Comparing minimum direct gaps across crystals that contain barium

Below, the table shows the minimum direct gaps of 17 crystals that contain barium, as we calculate them with PBEsol in FLEUR. For the geometry, we rely on a prior relaxation with LDA. We obtain the mean atomic mass from the formula, not from the calculations.

| crystal | structure | mean atomic mass (u) | minimum direct gap (eV) |
|---|---|---|---|
| BaZr2PbO6 | Pmm2 | 62 | 3.59 |
| BaZr2PbO6 | Amm2 | 62 | 3.77 |
| Ba2ZrTiO6 | Fm-3m | 51 | 2.44 |
| Ba2HfPbO6 | P4/mmm | 76 | 2.05 |
| Ba2ScGaO4F2 | I4/mmm | 49 | 3.56 |
| Ba2TiSnO6 | P4/mmm | 54 | 2.10 |
| BaCuSF | P4/nmm | 63 | 1.46 |
| BaSrTi2O6 | P4/mmm | 42 | 1.92 |
| BaZr2PbO6 | Cm | 62 | 3.76 |
| BaMg2Bi2 | P-3m1 | 121 | 0.67 |
| BaZr2PbO6 | Cmmm | 62 | 3.32 |
| BaTiO3 | R3m | 47 | 2.37 |
| BaSrTi2O6 | Fm-3m | 42 | 1.86 |
| BaTi2PbO6 | Fm-3m | 54 | 1.95 |
| BaZr2PbO6 | P4/mmm | 62 | 3.54 |
| Ba2GaInO4F2 | I4/mmm | 56 | 1.48 |
| Ba2HfTiO6 | P4/mmm | 60 | 2.48 |

In this table, the minimum direct gap and the mean atomic mass show no clear relation. At 3.77 eV, the minimum direct gap of BaZr2PbO6 (Amm2) is the largest minimum direct gap in the table. The smallest minimum direct gap belongs to BaMg2Bi2, with 0.67 eV.